## Effective hole mass, effective electron mass and band gap of crystals that contain cadmium from calculation

For 11 crystals that contain cadmium, the effective hole mass, effective electron mass and band gap were calculated with r2SCAN+rVV10 using VASP and are given below. All calculations start from structures relaxed with r2SCAN. Only the chemical formula is needed for the mean atomic mass, so it is not a result of the calculations.

| crystal | hole mass (mₑ) | electron mass (mₑ) | band gap (eV) | mean atomic mass (u) |
|---|---|---|---|---|
| MgCdSiGeO6 (R3) | 2.0 | 0.32 | 3.81 | 33.3 |
| CaY4CdSe8 (F-43m) | 0.6 | 0.31 | 1.73 | 81.4 |
| Y2CdSe4 (spinel) | 0.4 | 0.20 | 1.06 | 86.6 |
| Mg3Zn3Cd2O8 (Cm) | 1.0 | 0.26 | 1.00 | 38.9 |
| TiCdN2 (P3m1) | 0.4 | 0.30 | 0.98 | 47.1 |
| MgZnCd2O4 (Cmc2_1) | 0.6 | 0.19 | 0.96 | 47.3 |
| Cd2Ge2AsP3 (C2) | 0.2 | 0.08 | 0.92 | 67.2 |
| Mg2ZnCd5O8 (Cm) | 0.6 | 0.18 | 0.85 | 50.3 |
| Cd4Te3Se (P3m1) | 0.2 | 0.09 | 0.77 | 113.9 |
| Cd3Te2S (Cm) | 0.2 | 0.10 | 0.66 | 104.1 |
| Cd2Sn2AsP3 (C2) | 0.1 | 0.05 | 0.54 | 78.8 |

- MgCdSiGeO6 shows the largest effective electron mass in the table, 0.32 mₑ, while Cd2Sn2AsP3 shows the smallest, 0.05 mₑ.
- Crystals with a larger effective electron mass mostly have a larger band gap as well.
- The tendency fails for TiCdN2 and Y2CdSe4. Although TiCdN2 has the larger effective electron mass, 0.30 mₑ against 0.20 mₑ, its band gap of 0.98 eV is smaller than the 1.06 eV of Y2CdSe4.
- Cd3Te2S is also an exception: its effective electron mass is larger than that of Cd2Ge2AsP3 (0.10 mₑ against 0.08 mₑ), yet its band gap is smaller (0.66 eV against 0.92 eV).